Table of lattice parameter b and bulk modulus for crystals of space group P2_1 that contain silicon

This table holds calculated values of the lattice parameter b and bulk modulus for 10 crystals of space group P2_1 that contain silicon. All calculations used PET-OMat-S and were run in UPET.

```
crystal	b (Å)	bulk modulus (GPa)
NiRuSi2	4.64	211.33
CoRuSi2	4.59	203.40
CrMoSi2	4.75	185.12
NiMoSi2	4.64	181.26
VCrSi2	4.68	174.53
CoRuSiGe	4.72	173.11
NiPdSi2	4.87	156.89
Pt4Si3Ge	5.98	153.89
IrRuSiGe	4.90	145.74
SiSn	7.11	39.56
```

In most cases, the crystal with the higher bulk modulus has the smaller lattice parameter b. An example that does not fit is CrMoSi2, whose bulk modulus (185.12 GPa) is higher than that of VCrSi2 (174.53 GPa), although its lattice parameter b (4.75 Å) is larger than that of VCrSi2 (4.68 Å).